# Poisson's ratio, density, elastic constant C33 and volume per atom of crystals that contain oxygen

The table lists the Poisson's ratio, density, elastic constant C33 and volume per atom of 7 crystals that contain oxygen, calculated with PBEsol in Quantum ESPRESSO 7.5.

```
crystal     structure  Poisson's ratio  density (g/cm³)  C33 (GPa)  volume per atom (Å³)
ZrHfSiGeO8        I-4            0.316              6.9      339.6                 10.03
ScInO3            R-3            0.320              5.7      234.7                 12.08
YAlO3             R32            0.310              4.8      230.2                 11.32
LiGaPb2O6       P-31m            0.303              8.3      202.3                 11.78
ZrCdO3            R-3            0.362              6.4      172.2                 13.16
TiSiO4            I-4            0.387              1.9      130.8                 20.46
BeMoO4            I-4            0.350              2.4      105.9                 19.70
```

The Poisson's ratio is highest for TiSiO4 (0.387) and lowest for LiGaPb2O6 (0.303). A larger volume per atom usually goes together with a higher Poisson's ratio in this table. LiGaPb2O6 has a larger volume per atom than ZrHfSiGeO8 (11.78 Å³ against 10.03 Å³), but its Poisson's ratio is lower (0.303 against 0.316).